## Computed minimum optical phonon frequency and transverse speed of sound for crystals that contain aluminium

The values in the table below are the minimum optical phonon frequency and transverse speed of sound of 12 crystals that contain aluminium, calculated with PBE using VASP. The mean atomic mass follows from the formula of each crystal and is not one of the calculated results.

| crystal | structure | min. optical phonon at Γ (cm⁻¹) | mean atomic mass (u) | transverse speed of sound (km/s) |
|---|---|---|---|---|
| AlIn4As5 | Cm | 46 | 86.09 | 2.328 |
| AlGa2Sb2As | Imm2 | 52 | 80.81 | 2.549 |
| TaMnAlCo | F-43m | 199 | 80.45 | 3.473 |
| AlMo3 | P4/mmm | 149 | 78.71 | 3.003 |
| AlAgSeS | I2_12_12_1 | 23 | 61.47 | 2.064 |
| AlNiCu | Imm2 | 172 | 49.74 | 2.602 |
| ZnAlInS4 | R3m | 57 | 47.92 | 2.680 |
| Al3Ga3AsP5 | Pmm2 | 71 | 43.33 | 3.756 |
| AlGa2P3 | P3m1 | 72 | 43.23 | 3.802 |
| LuAl2GaO6 | R3 | 143 | 39.47 | 3.701 |
| ScAlInN3 | P-3m1 | 82 | 38.13 | 4.637 |
| ZrAlC2 | P4/mmm | 102 | 35.56 | 4.475 |

The highest transverse speed of sound belongs to ScAlInN3 and the lowest transverse speed of sound belongs to AlAgSeS, with values of 4.637 km/s and 2.064 km/s. The transverse speed of sound tends to move opposite to the mean atomic mass, in the sense that crystals whose mean atomic mass is higher mostly have a lower transverse speed of sound. An example that does not follow the pattern is TaMnAlCo, whose mean atomic mass of 80.45 u exceeds the 49.74 u of AlNiCu, while the transverse speed of sound of TaMnAlCo (3.473 km/s) is higher than that of AlNiCu (2.602 km/s). The same happens with AlGa2Sb2As and AlAgSeS. At 80.81 u, AlGa2Sb2As has a higher mean atomic mass than AlAgSeS (61.47 u), but its transverse speed of sound (2.549 km/s) is still higher than that of AlAgSeS (2.064 km/s).